## Table of density of states near the Fermi level and maximum atomic spin moment for point defects in crystals that contain manganese

The table lists the density of states near the Fermi level and maximum atomic spin moment of 10 point defects in crystals that contain manganese, calculated with r2SCAN in VASP 6.6.1. All calculations use structures relaxed earlier with PBE.

```
crystal,crystal structure,defect,DOS within 0.4 eV of the Fermi level (states/eV per atom),max. spin moment of an atom (μB)
MnB2,P6/mmm,"Mn vacancy, cell of 23 atoms",0.33,2.883
NaMnP,P4/nmm,25% S,0.52,2.328
Mn3Si,Fm-3m,"Mn vacancy (next to 8 Mn), cell of 31 atoms",0.83,2.940
MnInNi2,Heusler,"Ni vacancy, cell of 31 atoms",0.51,3.977
MnNiGe,P6_3/mmc,25% Au,0.49,3.982
MnPd,CsCl type,"Co-doped, cell of 32 atoms",0.47,4.178
KMnP,P4/nmm,"25% Rb, −1.5% biaxial strain in the (001) plane",0.60,2.241
HfMnBe24,C2/m,"Hf-on-Be antisite (site 6 of 10), cell of 26 atoms",0.18,2.673
MnNi,CsCl type,"Mn vacancy, cell of 31 atoms",0.34,3.834
NaLiMn2S4,Pmm2,25% As,0.22,3.823
```

The density of states near the Fermi level is highest for the Mn vacancy in Mn3Si (0.83 states/eV per atom) and lowest for the Hf-on-Be antisite in HfMnBe24 (0.18 states/eV per atom). Density of states near the Fermi level and maximum atomic spin moment show no clear relation in this table.